This table contains calculated band gaps for 14 crystals of three elements. Method: GLLB-SC. Program: GPAW. Structures: relaxed with LDA prior to the calculations reported here. The mean atomic mass follows directly from the formula of each crystal and is not a result of the calculations.

\begin{tabular}{lrrr}
\hline
crystal & structure & mean atomic mass (u) & band gap (eV) \\
\hline
Cd2TeSe & P3m1 & 107.8 & 1.0 \\
GaAlSb2 & R3m & 85.1 & 0.9 \\
NaBiS2 & I4\_1/amd & 74.0 & 1.6 \\
MgCdSe2 & P3m1 & 73.7 & 2.8 \\
Zn5Cd3S8 & Pm & 57.5 & 3.1 \\
In5BN6 & P31m & 55.7 & 0.9 \\
ZrWO5 & I4mm & 50.7 & 3.4 \\
HfTiO4 & I-4m2 & 48.4 & 4.5 \\
BaCO3 & Pnma & 39.5 & 8.0 \\
Ga3AlN4 & Cm & 36.5 & 4.1 \\
K3ClO & Pm-3m & 33.7 & 4.7 \\
NaYF4 & R-3m & 31.3 & 12.6 \\
Si7GeC8 & P3m1 & 22.8 & 2.7 \\
AlB5N6 & Cm & 13.8 & 7.3 \\
\hline
\end{tabular}

Crystals with a larger band gap tend to have a lower mean atomic mass. An exception is HfTiO4: its band gap is larger than that of Si7GeC8 (4.5 eV against 2.7 eV), but its mean atomic mass is higher (48.4 u against 22.8 u).